Table of Debye temperature and shear modulus for crystals of space group Cmmm

For 12 crystals of space group Cmmm we computed the Debye temperature and shear modulus with PBEsol in VASP 6.6.1, and the results are collected in the table. Unlike the other columns, the mean atomic mass needs no calculation. It follows from the formula.

\begin{tabular}{lrrr}
\hline
crystal & elastic Debye temperature (K) & shear modulus (GPa) & mean atomic mass (u) \\
\hline
Si2SnPbO8 & 604.62 & 107 & 43 \\
ScHfCo4Si4 & 536.05 & 106 & 57 \\
Y3TiN4 & 682.18 & 141 & 46 \\
Ir3RuO8 & 476.81 & 103 & 67 \\
NbCo2Mo & 410.17 & 81 & 77 \\
Sc3AlN4 & 915.53 & 160 & 27 \\
Na2YS2F & 372.98 & 27 & 36 \\
NbW2MoSi8 & 631.22 & 167 & 65 \\
Zr3HfN4 & 616.52 & 162 & 64 \\
Sc4AlInN6 & 799.00 & 149 & 34 \\
Y3GaN4 & 538.57 & 91 & 49 \\
Ti6Co2NiW3 & 354.73 & 65 & 85 \\
\hline
\end{tabular}

Most crystals with a higher shear modulus also show a higher Debye temperature, but this holds as a tendency rather than a rule. The tendency does not hold for NbW2MoSi8 and Sc3AlN4. The shear modulus of NbW2MoSi8 is higher, 167 GPa compared with 160 GPa, but its Debye temperature, 631.22 K, is lower than that of Sc3AlN4, 915.53 K. We see the same kind of deviation for Zr3HfN4 relative to Y3TiN4. Its shear modulus is higher (162 GPa, compared with 141 GPa for Y3TiN4), and still its Debye temperature is lower, at 616.52 K as opposed to 682.18 K. For the 3 crystals that contain scandium, the Debye temperature averages 750.19 K, compared with 520.87 K for all the others. In the Debye temperature column the two ends are Sc3AlN4 and Ti6Co2NiW3: Sc3AlN4 has the highest Debye temperature with 915.53 K, and Ti6Co2NiW3 the lowest Debye temperature with 354.73 K. A similar shear modulus does not mean a similar Debye temperature. Sc3AlN4 and Zr3HfN4 have 160 GPa and 162 GPa for the shear modulus, but 915.53 K and 616.52 K for the Debye temperature.